This entry collects volume per atom and lattice parameter b of 10 crystals of space group C222 that contain germanium. We calculated everything with r2SCAN, using the unnamed code. Mean atomic mass is worked out from the formula, not computed in the runs.

```
crystal,volume per atom (Å³),mean atomic mass (u),b (Å)
Ti2NbGe6,15.9,69.38,8.538
Ti2TaGe6,15.8,79.16,8.525
ZrSi4GeO12,15.7,26.01,9.380
ZrHfGe2O8,12.3,45.25,10.133
Ti2VGe6,15.3,64.72,8.455
Ta2NbSi2Ge4,15.5,89.06,8.506
ZrTi2NbSi6Ge2,15.2,49.47,8.710
Zr3TiSi4Ge4,16.8,60.37,8.973
Cr2MoGe6,14.1,70.64,8.138
Si4GeSnO12,15.3,27.54,9.203
```

In most cases the crystal with the higher mean atomic mass has the smaller lattice parameter b. Not every pair follows it. For Ti2TaGe6 the mean atomic mass is 79.16 u and for Ti2VGe6 it is 64.72 u, but the lattice parameter b of Ti2TaGe6 (8.525 Å) is larger than that of Ti2VGe6 (8.455 Å). Ta2NbSi2Ge4 and Cr2MoGe6 are another exception: Ta2NbSi2Ge4 has the higher mean atomic mass (89.06 u against 70.64 u), yet its lattice parameter b is larger than that of Cr2MoGe6 (8.506 Å against 8.138 Å). The lattice parameter b shows no steady trend down the group: Ti2VGe6 8.455 Å, Ti2NbGe6 8.538 Å, Ti2TaGe6 8.525 Å.